The following table gives transverse speed of sound, elastic constant C33 and shear modulus for 10 crystals of space group R-3c. These are calculated values, obtained with MACE at the MACE-MPA-0 level.

| crystal | transverse speed of sound (km/s) | C33 (GPa) | shear modulus (GPa) |
|---|---|---|---|
| AlInSe3 | 1.494 | 63 | 12 |
| In2S3 | 2.164 | 110 | 22 |
| CuBiO3 | 2.126 | 78 | 34 |
| NbCu5 | 2.136 | 219 | 39 |
| Al2S3 | 4.131 | 173 | 48 |
| Cu5W | 2.182 | 269 | 52 |
| NbCuO3 | 3.160 | 227 | 59 |
| HgGeO3 | 2.866 | 278 | 77 |
| Sc2O3 | 4.661 | 234 | 83 |
| GaBO3 | 4.553 | 273 | 99 |

On the whole, crystals with a higher shear modulus also have a higher transverse speed of sound. Compare HgGeO3 with Al2S3: shear modulus 77 GPa against 48 GPa, transverse speed of sound 2.866 km/s against 4.131 km/s. Here the higher shear modulus comes with a lower transverse speed of sound, contrary to the tendency. The 5 crystals that contain oxygen have a mean transverse speed of sound of 3.473 km/s, against 2.421 km/s for the remainder. The highest transverse speed of sound belongs to Sc2O3 (4.661 km/s) and the lowest to AlInSe3 (1.494 km/s).